Below are maximum atomic spin moments for 6 crystals of space group P2/m. These are calculated values, obtained with HSE06 in the unnamed plane-wave code. Relaxation of the structures was done earlier with rVV10, not with the method used here. Mean atomic masses are given from the formula and are not calculation results.

```
crystal	max. spin moment of an atom (μB)	mean atomic mass (u)
MnFeH4O4	4.3	17.88
FeNiH4O4	3.5	18.26
FePtH4O4	3.5	31.90
CrPtS4	2.8	62.55
CrCuBr4	3.0	72.53
Zr2MoSnTe8	1.4	118.16
```

MnFeH4O4 has the largest maximum atomic spin moment in the table, at 4.3 μB. Zr2MoSnTe8 has the smallest, at 1.4 μB. Crystals with a larger maximum atomic spin moment mostly have a lower mean atomic mass. The tendency does not hold for CrCuBr4 and CrPtS4. Here CrCuBr4 has the larger maximum atomic spin moment, 3.0 μB against 2.8 μB, but a higher mean atomic mass, 72.53 u against 62.55 u.